**Defect formation energy, maximum shift of a host atom and outward shift of the neighbours in point defects in crystals that contain zinc, calculated values**

Each row gives one of 6 point defects in crystals that contain zinc, with the defect formation energy, maximum shift of a host atom and outward shift of the neighbours calculated with SevenNet-l3i5 in SevenNet.

```
crystal   crystal structure                                                                  defect  defect formation energy (eV)  max. shift of a host atom (Å)  mean outward shift of neighbours (Å)
MgZnO2                 R-3m  Zn vacancy, +2.4% biaxial strain in the (0001) plane, cell of 27 atoms                         4.233                           0.15                                   0.1
Mg3ZnO4                Cmmm                     O vacancy (next to 4 Mg and 2 Zn), cell of 31 atoms                         5.531                           0.27                                  −0.1
ZnNi                 P4/mmm                                            Ni vacancy, cell of 31 atoms                         0.759                           0.08                                   0.0
ZnS                  P6_3mc                              Zn vacancy (site 2 of 3), cell of 35 atoms                         3.870                           0.10                                  −0.1
Zn3TeSeS               P3m1                     Zn vacancy (next to 1 S and 3 Te), cell of 23 atoms                         1.678                           0.30                                  −0.2
Mg5ZnO6                Amm2                               O vacancy (site 5 of 6), cell of 47 atoms                         5.593                           0.35                                   0.0
```

At 0.35 Å, the maximum shift of a host atom of the O vacancy in Mg5ZnO6 is the largest in the table. That of the Ni vacancy in ZnNi, at 0.08 Å, is the smallest. Where the defect formation energy is higher, the maximum shift of a host atom is usually larger as well. The Zn vacancy in MgZnO2 has a higher defect formation energy than the Zn vacancy in Zn3TeSeS (4.233 eV against 1.678 eV). Its maximum shift of a host atom, at 0.15 Å, is nevertheless smaller than the 0.30 Å of the Zn vacancy in Zn3TeSeS. Crystals that contain oxygen, 3 in number, average 0.26 Å in maximum shift of a host atom. The remaining ones average 0.16 Å.

The defects are neutral, and their energies are for atoms exchanged with the pure elements.